The table lists the elastic constant C11 and entropy at 298 K of 18 crystals that contain magnesium. All values were calculated with PET-OMAD-S in UPET.

```
crystal,structure,C11 (GPa),entropy at 298 K (J/(K·mol of atoms))
BaMg2,P6_3/mmc,33.8,44
Mg2Pb,antifluorite,66.3,38
MgAg3,Cu3Au type,120.8,39
Mg3Bi2,P-3m1,63.5,42
MgRh,CsCl type,180.0,29
LiMgPdSn,F-43m,95.0,32
Mg3As2,P-3m1,97.1,32
MgAlAg2,Heusler,94.6,38
MgNiAs,half-Heusler,159.3,30
MgSe,R3m,61.5,34
MgCd2Te3,I-4m2,58.4,45
MgCd3Te4,P-4m2,59.1,46
MgPdBi,half-Heusler,105.5,40
MgZnSe2,P3m1,78.5,36
SrMg2As2,P-3m1,95.5,33
MgTiSe3,R-3,96.0,36
MgTiO3,R-3,320.7,15
BaMg2As2,P-3m1,88.2,35
```

The largest value of the elastic constant C11 is 320.7 GPa, for MgTiO3. The smallest is 33.8 GPa, for BaMg2. The elastic constant C11 and the entropy at 298 K tend to move in opposite directions. A higher elastic constant C11 mostly goes with a lower entropy at 298 K. One exception is MgPdBi. It has a higher elastic constant C11 than MgSe (105.5 GPa against 61.5 GPa), but a higher entropy at 298 K (40 J/(K·mol of atoms) against 34 J/(K·mol of atoms)).